Minimum direct gaps of crystals that contain lithium

For 12 crystals that contain lithium, the minimum direct gaps given below were obtained from mBJ calculations performed with VASP. These calculations were performed on structures relaxed earlier with r2SCAN. The mean atomic mass is not a calculated quantity but follows directly from the chemical formula. Some of the crystals considered here exist only on paper, and calculations of this type cannot show whether all of them can be made.

| crystal | minimum direct gap (eV) | mean atomic mass (u) |
|---|---|---|
| LiAlO2 (I-42d) | 7.469 | 16.48 |
| LiGaTe2 (I-42d) | 2.477 | 82.97 |
| Li2PtH6 (Fm-3m) | 5.263 | 23.89 |
| LiN3 (C2/m) | 5.081 | 12.24 |
| Li2GeO3 (Cmc2_1) | 5.945 | 22.42 |
| LiAlTe2 (I-42d) | 3.174 | 72.28 |
| LiTa2AgO6 (R3) | 2.846 | 57.27 |
| Li7TaO6 (R3) | 6.108 | 23.25 |
| LiAlSe2 (I-42d) | 4.141 | 47.97 |
| LiAlS2 (I-42d) | 4.932 | 24.51 |
| BaLiLaTeO6 (F-43m) | 3.219 | 50.68 |
| Li2TaNbO6 (Fm-3m) | 3.031 | 38.37 |

The minimum direct gap is largest for LiAlO2 (7.469 eV) and smallest for LiGaTe2 (2.477 eV). The data indicate an inverse tendency: where the mean atomic mass is higher, the minimum direct gap is mostly smaller. An exception is Li7TaO6: its mean atomic mass (23.25 u) is higher than that of LiN3 (12.24 u), yet its minimum direct gap (6.108 eV) is larger than that of LiN3 (5.081 eV). The 3 crystals that contain tellurium have a mean minimum direct gap of 2.957 eV, compared with 4.980 eV for the remainder.